Calculated outward shift of the neighbours and maximum atomic spin moment of tin vacancies

Listed below are 9 tin vacancies together with their outward shift of the neighbours and maximum atomic spin moment. All values were calculated with PBE using VASP 6.6.1.

```
crystal     crystal structure                                                                 defect  mean outward shift of neighbours (Å)  max. spin moment of an atom (μB)
HfSnO4                   Cmmm  Sn vacancy, +1.6% biaxial strain in the (100) plane, cell of 23 atoms                                 0.238                               0.6
HfSi2SnO8               I-4m2                                           Sn vacancy, cell of 47 atoms                                 0.126                               0.3
Ba2SrSn3O9              P-3m1                             Sn vacancy (site 1 of 2), cell of 29 atoms                                 0.117                               0.5
SnSiO4               I4_1/amd                                           Sn vacancy, cell of 35 atoms                                 0.117                               0.5
GeSn3O8                  Immm                             Sn vacancy (site 2 of 2), cell of 23 atoms                                 0.065                               0.5
SiGe3Sn2N8                 Pm                             Sn vacancy (site 2 of 2), cell of 27 atoms                                -0.002                               0.5
MgSnP2                  I-42d                                           Sn vacancy, cell of 31 atoms                                -0.027                               0.2
Zn2HgSn3P6              P-4m2                             Sn vacancy (site 2 of 2), cell of 23 atoms                                -0.076                               0.0
SnBiSbTe4                   –                                    Sn vacancy, sheet, cell of 27 atoms                                -0.106                               0.1
```

In general, the maximum atomic spin moment is larger where the outward shift of the neighbours is larger. An exception is found for the Sn vacancy in HfSi2SnO8 and the Sn vacancy in GeSn3O8: the outward shift of the neighbours of the Sn vacancy in HfSi2SnO8 is larger (0.126 Å against 0.065 Å), yet its maximum atomic spin moment is smaller (0.3 μB against 0.5 μB). Among the listed crystals, 5 contain oxygen. Their mean outward shift of the neighbours is 0.133 Å, against -0.053 Å for the others.